Crystals of space group Pm that contain nitrogen: band gaps

Set: 19 crystals of space group Pm that contain nitrogen. Quantities: band gaps. Source: LDA calculations in Quantum ESPRESSO 7.5. Structures come from an earlier relaxation with PBEsol. The column of mean atomic mass needs no calculation. The formula fixes it. The band gaps here come from LDA. They are usually smaller than measured values.

| crystal | mean atomic mass (u) | band gap (eV) |
|---|---|---|
| GaIn3As2N2 | 74.01 | 0.00 |
| Zr4HfWN6 | 67.61 | 0.00 |
| Zr4HfTiN6 | 56.27 | 0.00 |
| BaPbC2S2N2Cl2 | 53.16 | 2.68 |
| Rb2Se3N2O3 | 48.39 | 1.29 |
| AlGaIn2N4 | 47.80 | 0.54 |
| ScAlIn2N4 | 44.70 | 0.99 |
| Rb2Se2SN2O3 | 43.69 | 1.01 |
| Si2GeSn3N8 | 42.64 | 1.23 |
| Cs2PNO6 | 40.68 | 2.88 |
| ZrSi2GeSn2N8 | 40.68 | 1.38 |
| Rb2SeS2N2O3 | 39.00 | 0.99 |
| Zr3Si2GeN8 | 36.75 | 1.65 |
| Ga3AlN4 | 36.52 | 2.41 |
| HfSi4GeN8 | 33.97 | 2.76 |
| Si5PbN8 | 32.83 | 1.55 |
| Si3Ge3N8 | 29.59 | 3.31 |
| ZrSi4GeN8 | 27.73 | 2.51 |
| Si5GeN8 | 23.22 | 3.97 |

In most cases, where the mean atomic mass is higher, the band gap is smaller. Compare BaPbC2S2N2Cl2 and Rb2SeS2N2O3. BaPbC2S2N2Cl2 has the higher mean atomic mass, 53.16 u against 39.00 u. Its band gap, 2.68 eV, is still larger than the 0.99 eV of Rb2SeS2N2O3. The 3 crystals that contain indium have a mean band gap of 0.51 eV. The rest average 1.85 eV.